**Calculated Grüneisen parameter and Fermi velocity of crystals that contain lithium**

This table gathers calculated values of the Grüneisen parameter and Fermi velocity for 9 crystals that contain lithium. All of them come from PBEsol calculations run in VASP.

| crystal | Grüneisen parameter at 300 K | mean Fermi velocity (×10⁵ m/s) |
|---|---|---|
| Li2GaRh (F-43m) | 1.4 | 7.8 |
| LiPd2Ge (Heusler) | 2.3 | 7.1 |
| LiAl2Ru (Heusler) | 1.5 | 7.3 |
| LiMgCdPd (F-43m) | 1.7 | 9.5 |
| Li2GaIr (F-43m) | 1.4 | 8.3 |
| Li2InPd (F-43m) | 1.5 | 8.8 |
| LiMgSb (half-Heusler) | 1.2 | 5.8 |
| LiPd2Si (Heusler) | 2.2 | 7.6 |
| Li2CuGe (F-43m) | 1.6 | 9.4 |

The highest Fermi velocity in this set belongs to LiMgCdPd (9.5 ×10⁵ m/s), and the lowest Fermi velocity belongs to LiMgSb (5.8 ×10⁵ m/s). The values for Fermi velocity and Grüneisen parameter appear unrelated in this table.